Calculated maximum atomic spin moments of crystals of three elements

This table gives the maximum atomic spin moments of 9 crystals of three elements, as obtained from PBEsol calculations carried out in FLEUR MaX-R8.1. Unlike the other columns, the mean atomic mass does not come from the calculations but simply from the formula.

```
crystal          structure  max. spin moment of an atom (μB)  mean atomic mass (u)
MnFePd2               Pmmm                              3.48                 80.91
CsMnSb              P4/nmm                              3.82                103.20
Fe6CoNi5            P4/mmm                              2.59                 57.29
Fe2CoCu               Pmmm                              2.43                 58.54
FeCo2Pd3                Cm                              2.89                 82.16
MnCr3Se4              P2/m                              3.57                 65.85
CsTiCl3   cubic perovskite                              1.54                 57.43
LaGdO3                P3m1                              6.89                 68.83
CoNiCu2               P3m1                              1.65                 61.18
```

Among the crystals in the table, LaGdO3 has the largest maximum atomic spin moment (6.89 μB) and CsTiCl3 has the smallest maximum atomic spin moment (1.54 μB). In most cases, a higher mean atomic mass goes together with a larger maximum atomic spin moment.

FeCo2Pd3 is an exception to this trend: its mean atomic mass is higher than that of MnCr3Se4 (82.16 u against 65.85 u), yet its maximum atomic spin moment is smaller (2.89 μB against 3.57 μB). Here, too, the tendency does not hold for CoNiCu2 compared with Fe6CoNi5. With 61.18 u, CoNiCu2 has the higher mean atomic mass of the two (against 57.29 u for Fe6CoNi5), but its maximum atomic spin moment, 1.65 μB, is smaller than that of Fe6CoNi5, 2.59 μB. Averaged over the 4 crystals that contain cobalt, the maximum atomic spin moment is 2.39 μB. For the others, the mean is 3.86 μB.